# Computed volume per atom, maximum atomic spin moment and formation energy of crystals that contain silver

For 14 crystals that contain silver, the volume per atom, maximum atomic spin moment and formation energy given here come from PBE+U calculations run in VASP.

| crystal | structure | volume per atom (Å³) | max. spin moment of an atom (μB) | formation energy (eV/atom) |
|---|---|---|---|---|
| NiAg2PtO4 | Pc | 13.58 | 1.75 | -0.489 |
| CrAg4O4 | Cmcm | 14.95 | 1.95 | -0.740 |
| Fe2AgBiO4 | P4/nmm | 16.35 | 3.72 | -1.247 |
| Mn9Ag2O19 | C2/m | 11.60 | 3.82 | -1.539 |
| Mg2VAg3O6 | Fddd | 11.67 | 0.00 | -1.697 |
| FeCu3Ag4F12 | P-1 | 13.42 | 4.39 | -1.707 |
| Li3Mn3AgO6 | P1 | 11.68 | 4.54 | -1.828 |
| NiAg2Si2O6 | Fdd2 | 13.91 | 1.80 | -2.025 |
| VAl3Ag4O8 | R-3m | 11.16 | 1.88 | -2.041 |
| CoAgP2O7 | P2_1 | 13.23 | 2.77 | -2.058 |
| Ti2Mn6AgO13 | R-3 | 11.70 | 4.08 | -2.247 |
| TiVAgO4 | Cmcm | 12.24 | 1.82 | -2.281 |
| CrAgF4 | P2/c | 14.89 | 2.93 | -2.427 |
| Cs2Mn3AgF12 | R-3m | 17.46 | 3.87 | -2.745 |

The table gives no sign of a systematic relation between formation energy and maximum atomic spin moment. Similar formation energies (-1.697 eV/atom for Mg2VAg3O6, -1.707 eV/atom for FeCu3Ag4F12) come here with clearly different maximum atomic spin moments, 0.00 μB and 4.39 μB.